### Comparing crystals that contain palladium by degree of spin polarisation near the Fermi level and density of states near the Fermi level

Here we look at 8 crystals that contain palladium. For each one, the table gives the degree of spin polarisation near the Fermi level and density of states near the Fermi level as calculated with PBEsol using FLEUR. These calculations start from structures that had already been relaxed with PBE.

| crystal | degree of spin polarisation (%) | DOS within 0.2 eV of the Fermi level (states/eV per atom) |
|---|---|---|
| CoPd (C2/m) | 77.51 | 1.20 |
| FeNiPdPt (Pmmm) | 55.90 | 0.84 |
| Co2NiPd (Pmmm) | 76.65 | 1.21 |
| Fe2Co2NiPd (P4/mmm) | 67.60 | 0.92 |
| MnCoPd2 (Pmmm) | 61.92 | 0.85 |
| TiFe2Pd (P4mm) | 58.14 | 0.82 |
| Fe3PdN (Pm-3m) | 67.70 | 0.85 |
| Co3Pd (P-6m2) | 68.64 | 1.04 |

The highest degree of spin polarisation near the Fermi level belongs to CoPd, at 77.51 %. At the other end sits FeNiPdPt, whose degree of spin polarisation near the Fermi level of 55.90 % is the lowest in the table. Next, compare degree of spin polarisation near the Fermi level and density of states near the Fermi level. In this table, a higher degree of spin polarisation near the Fermi level usually goes along with a higher density of states near the Fermi level. Looking closely, CoPd and Co2NiPd do not fit the pattern. The degree of spin polarisation near the Fermi level is 77.51 % for CoPd and 76.65 % for Co2NiPd, while the density of states near the Fermi level is 1.20 states/eV per atom for CoPd and 1.21 states/eV per atom for Co2NiPd, so the density of states near the Fermi level of CoPd is lower. Splitting the table into two groups helps. Those that contain cobalt, 5 crystals in all, average 70.46 % in degree of spin polarisation near the Fermi level, compared with 60.58 % for the rest.